Films that contain tin: calculated mean nearest-neighbour distance, ionisation energy, minimum direct gap and surface energy

For each of 9 films that contain tin, we calculated the mean nearest-neighbour distance, ionisation energy, minimum direct gap and surface energy with r2SCAN, using the unnamed code.

```
crystal          crystal structure    film  mean nearest-neighbour distance (Å)  ionisation energy (eV)  minimum direct gap (eV)  surface energy (J/m²)
SnSiO4(100)                P-42_1m   4.5 Å                                 1.68                     8.3                     3.42                    0.5
Mg2SnO4(100)                  Pbam  10.4 Å                                 2.00                     6.8                     2.58                    1.8
Sr2TiSnO6(100)                I4/m   8.5 Å                                 2.04                     6.5                     3.01                    1.3
CdSnO3(11-20)                  R3c   8.3 Å                                 2.05                     6.7                     1.25                    1.3
BeAg2SnSe4(100)                I-4   8.8 Å                                 2.36                     5.1                     1.19                    0.7
IrSnSe(100)                 P2_1/c  11.8 Å                                 2.50                     4.3                     0.42                    1.2
Mg2SnS3(010)                  Immm  13.7 Å                                 2.62                     4.4                     1.30                    0.2
SrSnS2(010)                 P2_1/c   5.8 Å                                 2.66                     4.0                     2.16                    0.3
Sn2Te5(100)                   C2/m  17.5 Å                                 2.87                     4.8                     0.88                    0.1
```

SnSiO4(100) has the largest minimum direct gap in the set, at 3.42 eV, while the smallest minimum direct gap belongs to IrSnSe(100), at 0.42 eV. Sorting the table by mean nearest-neighbour distance shows the minimum direct gap mostly decreasing as the mean nearest-neighbour distance increases. Compare SrSnS2(010) and BeAg2SnSe4(100). The mean nearest-neighbour distance of SrSnS2(010) (2.66 Å) is larger than that of BeAg2SnSe4(100) (2.36 Å), but the minimum direct gap of SrSnS2(010) (2.16 eV) is larger than that of BeAg2SnSe4(100) (1.19 eV). Mean minimum direct gap: 2.56 eV for the 4 crystals that contain oxygen, 1.19 eV for all others. Sr2TiSnO6(100) and CdSnO3(11-20) have nearly the same mean nearest-neighbour distance (2.04 Å and 2.05 Å), but their minimum direct gap differs clearly: 3.01 eV against 1.25 eV.